**Density of states near the Fermi level and Fermi velocity of crystals that contain gold**

The table lists the density of states near the Fermi level and Fermi velocity of 9 crystals that contain gold, calculated with r2SCAN in GPAW 26.7.0. Unlike the other columns, the mean atomic mass follows directly from the formula.

| crystal | structure | DOS within 0.2 eV of the Fermi level (states/eV per atom) | mean atomic mass (u) | mean Fermi velocity (×10⁵ m/s) |
|---|---|---|---|---|
| Li2InAu | F-43m | 0.29 | 81.42 | 11.1 |
| Zr2Au | I4/mmm | 0.44 | 126.47 | 4.5 |
| AuSbTeSe | R3m | 0.31 | 131.33 | 8.8 |
| NaAuHg | P-6m2 | 0.29 | 140.18 | 9.9 |
| InAu2Pd | P3m1 | 0.36 | 153.79 | 7.7 |
| LuInAu2 | Heusler | 0.38 | 170.93 | 9.4 |
| Au3Pd | I4/mmm | 0.30 | 174.33 | 9.8 |
| InAu3 | Cu3Au type | 0.29 | 176.43 | 13.1 |
| HfAu2 | I4/mmm | 0.49 | 190.81 | 3.2 |

The Fermi velocity ranges from 3.2 ×10⁵ m/s for HfAu2 to 13.1 ×10⁵ m/s for InAu3. The Fermi velocity and the density of states near the Fermi level largely move in opposite directions. Compare LuInAu2 with AuSbTeSe: LuInAu2 has the higher Fermi velocity (9.4 ×10⁵ m/s versus 8.8 ×10⁵ m/s) but the higher density of states near the Fermi level (0.38 states/eV per atom versus 0.31 states/eV per atom). Of the crystals, 4 contain indium. Their mean Fermi velocity is 10.3 ×10⁵ m/s, compared with 7.2 ×10⁵ m/s for the rest.